# Data brief: density and effective electron mass of crystals that contain silver

The table lists the density and effective electron mass of 9 crystals that contain silver, calculated with LDA in SIESTA. Unlike the other columns, the mean atomic mass comes from the formula alone.

```json
[
  {"crystal": "GaAgSeS", "structure": "Cc", "density (g/cm³)": 5.385, "mean atomic mass (u)": 72, "electron mass (mₑ)": 0.094},
  {"crystal": "Sc2AlAg3O6", "structure": "C2/m", "density (g/cm³)": 6.047, "mean atomic mass (u)": 45, "electron mass (mₑ)": 0.567},
  {"crystal": "MgAgBO3", "structure": "P6_3/mmc", "density (g/cm³)": 5.239, "mean atomic mass (u)": 32, "electron mass (mₑ)": 0.341},
  {"crystal": "CsKInAgCl6", "structure": "F-43m", "density (g/cm³)": 3.870, "mean atomic mass (u)": 61, "electron mass (mₑ)": 0.251},
  {"crystal": "Cr2Ag6BrClO8", "structure": "P4mm", "density (g/cm³)": 6.095, "mean atomic mass (u)": 55, "electron mass (mₑ)": 1.758},
  {"crystal": "Li3Ag3I5Br", "structure": "P3m1", "density (g/cm³)": 5.891, "mean atomic mass (u)": 88, "electron mass (mₑ)": 0.402},
  {"crystal": "AgHS", "structure": "Pmc2_1", "density (g/cm³)": 4.996, "mean atomic mass (u)": 47, "electron mass (mₑ)": 0.377},
  {"crystal": "Al2CuAgO4", "structure": "P-6m2", "density (g/cm³)": 5.901, "mean atomic mass (u)": 36, "electron mass (mₑ)": 0.706},
  {"crystal": "Al3AgAs2Se2", "structure": "P-4m2", "density (g/cm³)": 4.430, "mean atomic mass (u)": 62, "electron mass (mₑ)": 0.129}
]
```

The density of Cr2Ag6BrClO8 is the highest in the table, at 6.095 g/cm³, and that of CsKInAgCl6 the lowest, at 3.870 g/cm³. The density and the effective electron mass broadly move together: crystals with a higher density generally have a larger effective electron mass. For GaAgSeS and CsKInAgCl6 the order is different: GaAgSeS has the higher density (5.385 g/cm³ versus 3.870 g/cm³), while its effective electron mass (0.094 mₑ) is smaller than that of CsKInAgCl6 (0.251 mₑ). Sc2AlAg3O6 (6.047 g/cm³) and Cr2Ag6BrClO8 (6.095 g/cm³) differ little in density. Their effective electron mass, however, is 0.567 mₑ and 1.758 mₑ respectively. Crystals that contain oxygen (4 in the table) average 5.821 g/cm³ in density, and the rest 4.914 g/cm³.